# Maximum zone-centre phonon frequencies without LO shift for crystals that contain phosphorus

Calculated values of maximum zone-centre phonon frequencies without LO shift follow for 14 crystals that contain phosphorus. Method: GFN1-xTB. Program: tblite. Unlike the other columns, mean atomic mass follows from the formula alone.

| crystal | structure | max. phonon at Γ, no LO shift (cm⁻¹) | mean atomic mass (u) |
|---|---|---|---|
| In6As5P | Cm | 326.4 | 91 |
| In3As2P | Cmc2_1 | 334.9 | 88 |
| Ga4As3P | P-43m | 288.8 | 67 |
| AlIn5P6 | P-4m2 | 365.6 | 66 |
| Ga6SbAsP4 | Cm | 323.6 | 62 |
| Al2InAuP4 | Pmm2 | 410.4 | 61 |
| Ga3InP4 | Amm2 | 337.5 | 56 |
| Al2Ga4SbP5 | Pm | 417.0 | 51 |
| Al5As4P | R3m | 418.2 | 47 |
| AlGaAsP3 | P3m1 | 407.5 | 44 |
| Al7Sb2P5 | R3m | 456.6 | 42 |
| Al2AsP | C2 | 405.6 | 40 |
| InB7As3P5 | Cm | 745.9 | 36 |
| B5SbAsP3 | R3m | 782.7 | 34 |

The maximum zone-centre phonon frequency without LO shift ranges from 288.8 cm⁻¹ for Ga4As3P to 782.7 cm⁻¹ for B5SbAsP3. A higher maximum zone-centre phonon frequency without LO shift tends to go with a lower mean atomic mass, though not in every case.

One exception: Al2Ga4SbP5 has a higher maximum zone-centre phonon frequency without LO shift than Al2AsP, 417.0 cm⁻¹ against 405.6 cm⁻¹, but a higher mean atomic mass, 51 u against 40 u. In3As2P and Ga3InP4 have nearly the same maximum zone-centre phonon frequency without LO shift (334.9 cm⁻¹ and 337.5 cm⁻¹) but clearly different mean atomic mass: 88 u against 56 u.